# Crystals of space group I-4m2: elastic constant C33, transverse speed of sound, bulk modulus and Poisson's ratio

Calculations with PET-OMAD-S in UPET give the elastic constant C33, transverse speed of sound, bulk modulus and Poisson's ratio shown here. The set holds 19 crystals of space group I-4m2.

```
crystal,C33 (GPa),transverse speed of sound (km/s),bulk modulus (GPa),Poisson's ratio
YGa2N3,191.7,2.39,147.78,0.40
Cd4HgS5,71.1,1.73,59.92,0.38
Cd7Se2S5,68.5,1.75,57.34,0.38
Mg5TeSe4,51.3,1.93,43.32,0.37
ZrGeO4,250.9,3.28,177.70,0.36
KLiHgTe2,33.3,1.12,20.21,0.34
In2CuAsS2,75.1,2.11,64.37,0.34
VWC,215.9,2.81,231.74,0.32
BeCd2Te2S,74.1,1.95,51.33,0.32
Si7Sn3,99.8,2.76,69.31,0.31
TiWC,230.0,2.89,208.00,0.31
AlIn2SbAs2,71.2,2.12,51.41,0.30
Si2GeSn3,81.1,2.27,55.84,0.30
AlIn2As2N,106.3,2.60,77.29,0.30
AlIn6As7,76.6,2.21,55.19,0.30
KLiZnTe2,35.9,1.56,22.54,0.29
Ga3Sb2As,79.8,2.34,52.85,0.26
BaMgAgGe2,91.1,2.45,53.95,0.23
Be5SeS4,145.0,4.58,88.87,0.23
```

Elastic constant C33 spans from 33.3 GPa for KLiHgTe2 to 250.9 GPa for ZrGeO4. So ZrGeO4 has the highest elastic constant C33 and KLiHgTe2 the lowest elastic constant C33. In most cases, the elastic constant C33 is higher when the transverse speed of sound is higher. This is a tendency, not a law. Not every crystal fits. Si7Sn3 has a higher transverse speed of sound than YGa2N3 (2.76 km/s against 2.39 km/s), but a lower elastic constant C33 (99.8 GPa against 191.7 GPa). Group the crystals by whether they contain tellurium. There are 4 that do, with a mean elastic constant C33 of 48.6 GPa. The others have a mean of 123.6 GPa.